**The electron affinity, mean nearest-neighbour distance and band gap of films with (001) faces that contain iodine as calculated**

Using VASP with PBEsol, the electron affinity, mean nearest-neighbour distance and band gap were calculated for 9 films with (001) faces that contain iodine, and the table below presents them side by side.

| crystal | crystal structure | film | electron affinity (eV) | mean nearest-neighbour distance (Å) | band gap (eV) |
|---|---|---|---|---|---|
| NaIO4(001) | I4_1/a | 5.9 Å | 5.88 | 1.895 | 2.3 |
| PtI2(001) | P2_1/c | 13.4 Å | 5.18 | 2.597 | 0.6 |
| Li3Cu2I5(001) | – | 15 Å, Cu at the surface | 4.40 | 2.747 | 0.6 |
| Li3Ag2I5(001) | – | 15 Å, Ag at the surface | 4.18 | 2.925 | 0.9 |
| Cd2P3I(001) | C2/c | 3.7 Å | 3.69 | 2.428 | 1.2 |
| CaI2(001) | Pnnm | 9.1 Å | 2.42 | 3.005 | 3.8 |
| LiI(001) | – | 15 Å, Li at the surface | 1.74 | 2.877 | 4.2 |
| KI(001) | rock salt | 10.5 Å | 1.72 | 3.481 | 4.0 |
| Na2Li3I5(001) | – | 15 Å, Na at the surface | 1.54 | 2.947 | 4.1 |

Of all the crystals in the table, KI(001) has the largest mean nearest-neighbour distance, at 3.481 Å, whereas NaIO4(001) has the smallest mean nearest-neighbour distance, at 1.895 Å. The table suggests that the mean nearest-neighbour distance runs against the electron affinity, so that a larger electron affinity generally goes along with a smaller mean nearest-neighbour distance. Li3Cu2I5(001) and Cd2P3I(001) run against this tendency. Li3Cu2I5(001) has the larger electron affinity (4.40 eV against 3.69 eV), while its mean nearest-neighbour distance of 2.747 Å is larger than the 2.428 Å of Cd2P3I(001).